### Data set: crystals that contain selenium and their band gap and effective electron mass

The band gap and effective electron mass of 7 crystals that contain selenium are given below. These values come from calculations with LAK in VASP 6.6.1. Before these calculations, all structures had been relaxed with r2SCAN. One column is not a calculated result. The mean atomic mass follows from the formula of each crystal.

```
crystal      structure  band gap (eV)  electron mass (mₑ)  mean atomic mass (u)
Na3SeO4F        I4/mcm          4.474               0.565                  25.7
CsLaSe2           R-3m          2.620               0.556                 107.4
CsYSe2            R-3m          2.353               0.478                  94.9
CsScSe2           R-3m          1.848               0.550                  84.0
Cd4TeSeS2           Cm          1.103               0.143                  90.0
Cd4TeSe2S           Cm          1.020               0.131                  95.9
Ge4SnTe2Se3       I4mm          0.323               0.195                  90.1
```

Next we compare the effective electron mass with the band gap. Crystals with a larger effective electron mass mostly have a larger band gap as well. An example against the trend is CsScSe2 compared with CsYSe2. With 0.550 mₑ against 0.478 mₑ, CsScSe2 has the larger effective electron mass. Its band gap, however, is smaller: 1.848 eV against 2.353 eV. The mean effective electron mass depends on the group. It is 0.156 mₑ for the 3 crystals that contain tellurium. It is 0.537 mₑ for those that do not.